## Calculated maximum shift of a host atom and density of states near the Fermi level of point defects in crystals that contain gold

The table lists 8 point defects in crystals that contain gold with their maximum shift of a host atom and density of states near the Fermi level. All values were calculated with PBEsol in the unnamed code.

```
crystal      crystal structure                                                                      defect  max. shift of a host atom (Å)  DOS within 0.4 eV of the Fermi level (states/eV per atom)
Th3Au4                     R-3                                           Au interstitial, cell of 29 atoms                            0.7                                                       0.82
Sr2AlGa3Au4              P-4m2                                           Ga interstitial, cell of 31 atoms                            2.3                                                       0.40
AuSn2                     Pbca                                  Sn vacancy (site 1 of 2), cell of 23 atoms                            1.1                                                       0.39
RbIn2Au4                I4/mcm                                         In-on-Au antisite, cell of 28 atoms                            0.2                                                       0.36
CaAl8Au4Si                P4mm                           Au-on-Al antisite (site 1 of 4), cell of 28 atoms                            0.1                                                       0.29
SrAuSi3                   I4mm  N interstitial, +0.75% biaxial strain in the (001) plane, cell of 26 atoms                            0.4                                                       0.28
CaAu5                    F-43m                                                Ca vacancy, cell of 23 atoms                            0.4                                                       0.23
AuO                       C2/c                                  Au vacancy (next to 2 O), cell of 31 atoms                            0.1                                                       0.19
```

Crystals with a higher density of states near the Fermi level mostly have a larger maximum shift of a host atom as well. This is a tendency, and exceptions occur. The Au-on-Al antisite in CaAl8Au4Si and the Ca vacancy in CaAu5 form an exception. The density of states near the Fermi level of the Au-on-Al antisite in CaAl8Au4Si is 0.29 states/eV per atom, against 0.23 states/eV per atom for the Ca vacancy in CaAu5. The maximum shift of a host atom of the Au-on-Al antisite in CaAl8Au4Si is 0.1 Å, which is smaller than the 0.4 Å of the Ca vacancy in CaAu5.